Let's start with the table. It holds the density and minimum direct gap of 13 crystals of space group Amm2, all computed with r2SCAN in VASP.

<table>
<tr><th>crystal</th><th>density (g/cm³)</th><th>minimum direct gap (eV)</th></tr>
<tr><td>Ga2In2SbP3</td><td>4.84</td><td>0.156</td></tr>
<tr><td>Ga4SbP3</td><td>4.61</td><td>0.438</td></tr>
<tr><td>AlGa3Sb2P2</td><td>4.61</td><td>0.571</td></tr>
<tr><td>SrCa3Zn2P4</td><td>2.85</td><td>0.704</td></tr>
<tr><td>B4SbP3</td><td>4.06</td><td>0.731</td></tr>
<tr><td>Al4SbP3</td><td>2.97</td><td>0.815</td></tr>
<tr><td>SnPbSeS</td><td>6.70</td><td>1.109</td></tr>
<tr><td>Al3GaP4</td><td>2.79</td><td>1.919</td></tr>
<tr><td>CrMoO6</td><td>3.57</td><td>2.152</td></tr>
<tr><td>CuAgC4N6</td><td>3.04</td><td>2.683</td></tr>
<tr><td>SrCaTi2O6</td><td>4.50</td><td>2.732</td></tr>
<tr><td>ZrSnPb2O6</td><td>8.38</td><td>2.962</td></tr>
<tr><td>CsNbO3</td><td>5.05</td><td>4.738</td></tr>
</table>

The minimum direct gap and the density seem unrelated for these crystals, at least in any way the table makes clear. The minimum direct gap spans from 0.156 eV for Ga2In2SbP3 up to 4.738 eV for CsNbO3. If you replace one element by the one below it in the same group, you might expect a steady trend in minimum direct gap, but B4SbP3 0.731 eV, Al4SbP3 0.815 eV, Ga4SbP3 0.438 eV shows none.